Calculated density and mean nearest-neighbour distance of crystals that contain silver

The table lists the density and mean nearest-neighbour distance of 9 crystals that contain silver, calculated with SCAN in VASP. The mean atomic mass requires no calculation, since the formula alone fixes it.

\begin{tabular}{lrrrr}
\hline
crystal & structure & density (g/cm³) & mean atomic mass (u) & mean nearest-neighbour distance (Å) \\
\hline
InAgPb2 & P-6m2 & 9.6 & 159 & 2.903 \\
InAg9Sn2 & P2 & 9.9 & 110 & 2.899 \\
KAgCl2 & P-3m1 & 3.6 & 54 & 2.867 \\
AgAu & P4/mmm & 14.9 & 152 & 2.850 \\
Ag3Rh & Cu3Au type & 11.0 & 107 & 2.835 \\
Ta7Ag & Im-3m & 16.5 & 172 & 2.823 \\
NbAg & Cmmm & 9.6 & 100 & 2.723 \\
Li3Ag2 & P4/mmm & 4.9 & 47 & 2.719 \\
YAgO3 & P6\_3cm & 6.0 & 49 & 2.079 \\
\hline
\end{tabular}

Ta7Ag has the highest density in the table, at 16.5 g/cm³, and KAgCl2 the lowest, at 3.6 g/cm³. Ordered by mean atomic mass, the crystals fall roughly into the same order of density. One departure from this trend concerns InAgPb2 and Ag3Rh. Although the mean atomic mass of InAgPb2 is higher (159 u versus 107 u), its density is lower (9.6 g/cm³ versus 11.0 g/cm³). The lower density of InAgPb2 relative to Ag3Rh, despite its heavier atoms, follows from the space each atom occupies: the volume per atom is 27.646 Å³ for InAgPb2 and 16.107 Å³ for Ag3Rh. As density is mean atomic mass divided by volume per atom, the larger volume decides the comparison.